## Formation energies across crystals that contain bismuth

Below are calculated values of the formation energies for 10 crystals that contain bismuth. The method throughout was PBEsol, run in VASP. The column of mean atomic mass comes from the chemical formula, not from the calculations.

| crystal | mean atomic mass (u) | formation energy (eV/atom) |
|---|---|---|
| Au4SiPbBi2P2 (Amm2) | 150.3 | 0.2759 |
| K2La2BiSb (Imm2) | 114.5 | -0.4459 |
| Li3Sn2Bi2 (C2/m) | 96.6 | -0.2187 |
| EuIn2Bi2 (P-3m1) | 159.9 | -0.2954 |
| GaBiO3 (R32) | 65.3 | -1.4540 |
| Ge4BiSb3Te10 (Pm) | 118.9 | -0.0770 |
| NaBiS2 (Fdd2) | 74.0 | -0.7545 |
| Na2Sn5Bi (I4/mmm) | 106.1 | -0.1481 |
| AlBiO3 (R-3c) | 56.8 | -2.1948 |
| Ga3Bi2As (P3m1) | 117.0 | -0.0133 |

The formation energy is highest for Au4SiPbBi2P2 (0.2759 eV/atom) and lowest for AlBiO3 (-2.1948 eV/atom). On the whole, crystals with a higher formation energy also have a higher mean atomic mass. The tendency is not without exceptions. Compare Ga3Bi2As and EuIn2Bi2. Although Ga3Bi2As has the higher formation energy (-0.0133 eV/atom, with -0.2954 eV/atom for EuIn2Bi2), its mean atomic mass is lower, at 117.0 u against 159.9 u.

Calculations of this kind do not show whether all of these crystals can be made, and some exist only on paper.